**Crystals of space group C2/m that contain bismuth: mean nearest-neighbour distance and lattice parameter b**

Using SIESTA 5.4.2 with RPBE, the mean nearest-neighbour distance and lattice parameter b were calculated for 7 crystals of space group C2/m that contain bismuth, and the results are collected below.

\begin{tabular}{lrr}
\hline
crystal & mean nearest-neighbour distance (Å) & b (Å) \\
\hline
Pb2BiPS6 & 2.504 & 6.92 \\
TaPb2BiS6 & 2.592 & 7.17 \\
Pd3BiSbSe2 & 2.621 & 8.55 \\
Pb2BiAsS6 & 2.623 & 7.22 \\
Pd3Bi2Se2 & 2.636 & 8.65 \\
Pb2BiSbS6 & 2.694 & 7.28 \\
Bi & 3.311 & 6.32 \\
\hline
\end{tabular}

The lattice parameter b ranges from 6.32 Å for Bi to 8.65 Å for Pd3Bi2Se2. Comparing mean nearest-neighbour distance with lattice parameter b across the table reveals no clear trend.